Computed net spin moment per atom, density of states near the Fermi level and degree of spin polarisation near the Fermi level for a set of crystals that contain manganese

The table lists 6 crystals that contain manganese with their net spin moment per atom, density of states near the Fermi level and degree of spin polarisation near the Fermi level, calculated with optB86b-vdW in VASP. The crystal structures had been relaxed beforehand with PBEsol. The column of mean atomic mass was obtained from the formula alone.

| crystal | net moment per atom (μB) | mean atomic mass (u) | DOS within 0.2 eV of the Fermi level (states/eV per atom) | degree of spin polarisation (%) |
|---|---|---|---|---|
| MnCu2SnS4 (I-4) | 0.6 | 54 | 0.1 | 7.38 |
| MnCu2SnS4 (I-42m) | 0.6 | 54 | 0.2 | 21.07 |
| MnCu2SnSe4 (I-42m) | 0.6 | 77 | 0.2 | 10.19 |
| MnCu2SnTe4 (I-42m) | 0.6 | 101 | 0.3 | 0.24 |
| MnAl2Fe (P4/mmm) | 0.6 | 41 | 0.8 | 57.21 |
| Mn3Ga2Fe3 (C2/m) | 1.2 | 59 | 0.9 | 1.98 |

The degree of spin polarisation near the Fermi level ranges from 0.24 % for MnCu2SnTe4 to 57.21 % for MnAl2Fe. Where the degree of spin polarisation near the Fermi level is higher, the mean atomic mass is mostly lower. MnCu2SnSe4 and MnCu2SnS4 (I-4) run against this. MnCu2SnSe4 has the higher degree of spin polarisation near the Fermi level (10.19 % against 7.38 %), but its mean atomic mass, 77 u, is higher than the 54 u of MnCu2SnS4 (I-4).